### Mean nearest-neighbour distance and density for a set of crystals of four elements

The table below lists the mean nearest-neighbour distance and density of 19 crystals of four elements, calculated with PBE in VASP. The mean atomic mass follows from the formula of each crystal, so it is not a calculated result.

```
crystal      structure  mean atomic mass (u)  mean nearest-neighbour distance (Å)  density (g/cm³)
HgPb2TeO6        Fm-3m                  83.9                                2.189            9.206
Ta4GaTe4Se4      F-43m                 124.6                                2.582            8.046
LuScTa2O8           P2                  59.2                                1.976            7.979
TaNb2MoP4        P-6m2                  73.3                                2.513            7.806
ZrTi2Pb3O9        Cmm2                  63.5                                2.022            7.427
Co2Ni2Si3Ge         P1                  49.0                                2.292            6.594
Ba2CuSb2O6      I4/mmm                  61.6                                2.192            6.153
BaSnSO2         P4/mmm                  64.0                                2.400            5.707
HfSi2Ge3N8          Pm                  40.3                                1.804            5.282
Zr2NbSiO8         Cmmm                  36.0                                1.918            5.194
GaCuBSe4           I-4                  65.7                                2.192            5.190
Ti2V2AlN3       P6_3mc                  33.3                                2.135            5.086
MgZn2CdTe4        Pmm2                  97.2                                2.728            4.990
AlGa5Sb3As3       P3m1                  80.5                                2.555            4.978
AlGa2As2N        I-4m2                  55.0                                2.275            4.779
Sr2VSbO6            Pm                  44.4                                1.996            4.518
Ca3NbBiO7         I4mm                  44.5                                2.106            4.267
MgV2SnO8          Amm2                  31.1                                1.861            4.128
Al12SbAs2P9         Cm                  36.4                                2.401            2.753
```

The mean atomic mass and the mean nearest-neighbour distance tend to move together in this table, although not every pair of crystals follows the pattern. Not every pair fits. Take ZrTi2Pb3O9 (mean atomic mass 63.5 u, mean nearest-neighbour distance 2.022 Å) and Al12SbAs2P9 (mean atomic mass 36.4 u, mean nearest-neighbour distance 2.401 Å): ZrTi2Pb3O9 has the higher mean atomic mass, yet its mean nearest-neighbour distance is smaller.